Computed mean nearest-neighbour distance and Poisson's ratio across crystals that contain indium

Here we collect 10 crystals that contain indium and their mean nearest-neighbour distance and Poisson's ratio. Every value was calculated with rVV10, using the unnamed code.

\begin{tabular}{lrrr}
\hline
crystal & structure & mean nearest-neighbour distance (Å) & Poisson's ratio \\
\hline
YIn & CsCl type & 3.2671 & 0.3329 \\
Y2InCu & P4/mmm & 3.1681 & 0.2984 \\
In2Ge2Te5 & P-3m1 & 2.9816 & 0.3059 \\
GaInGe2Te6 & P312 & 2.6759 & 0.2994 \\
In2SeS & R3m & 2.6346 & 0.2853 \\
TiInP2 & P4/mmm & 2.6242 & 0.2740 \\
GaInSe2 & R3m & 2.6115 & 0.2697 \\
GaInSe2 & P6\_3mc & 2.6112 & 0.2844 \\
In2Ge2S5 & P-3m1 & 2.5836 & 0.2991 \\
AlGa2InO6 & Cm & 1.9051 & 0.2552 \\
\hline
\end{tabular}

On the whole, the mean nearest-neighbour distance and the Poisson's ratio go up together: a larger mean nearest-neighbour distance tends to come with a higher Poisson's ratio. TiInP2 and In2Ge2S5 do not follow this. The mean nearest-neighbour distance of TiInP2 is larger (2.6242 Å versus 2.5836 Å), but its Poisson's ratio of 0.2740 is lower than the 0.2991 of In2Ge2S5. We see this again for Y2InCu compared with GaInGe2Te6: the mean nearest-neighbour distance is 3.1681 Å for Y2InCu and 2.6759 Å for GaInGe2Te6, so Y2InCu has the larger mean nearest-neighbour distance, but the Poisson's ratio of Y2InCu is lower at 0.2984 versus 0.2994. The 4 crystals that contain gallium have a mean Poisson's ratio of 0.2772, the others one of 0.2993.